Calculated volume per atom, maximum zone-centre phonon frequency without LO shift, formation energy and minimum optical phonon frequency for crystals of space group I4/mmm

Using SevenNet 0.13.0 with SevenNet-l3i5, we obtained the volume per atom, maximum zone-centre phonon frequency without LO shift, formation energy and minimum optical phonon frequency of 8 crystals of space group I4/mmm, listed in the table below.

```
crystal,volume per atom (Å³),"max. phonon at Γ, no LO shift (cm⁻¹)",formation energy (eV/atom),min. optical phonon at Γ (cm⁻¹)
Mg2Al5,18.0,233,0.01,50
Ta3NbAl4,16.8,321,-0.30,83
GeSn4S5,24.1,218,-0.36,-115
Sn4PbSe5,28.3,133,-0.46,-48
Tl2Cd2CuO6,14.1,806,-0.61,-133
Zr2Pb3O7,15.7,665,-2.13,-116
Y2AuO4,14.0,568,-2.36,-203
Ca2ZrO4,14.9,632,-3.02,-139
```

The volume per atom and the maximum zone-centre phonon frequency without LO shift tend to move in opposite directions. Where the volume per atom is larger, the maximum zone-centre phonon frequency without LO shift is mostly lower. Zr2Pb3O7 and Y2AuO4 go against this tendency. Zr2Pb3O7 has the larger volume per atom (15.7 Å³ against 14.0 Å³), yet its maximum zone-centre phonon frequency without LO shift, 665 cm⁻¹, is higher than that of Y2AuO4, 568 cm⁻¹. Averaged over the 4 crystals that contain oxygen, the volume per atom is 14.7 Å³. The remaining crystals average 21.8 Å³.

A negative value in the phonon table marks an imaginary frequency. The structure with that frequency is not stable in this form.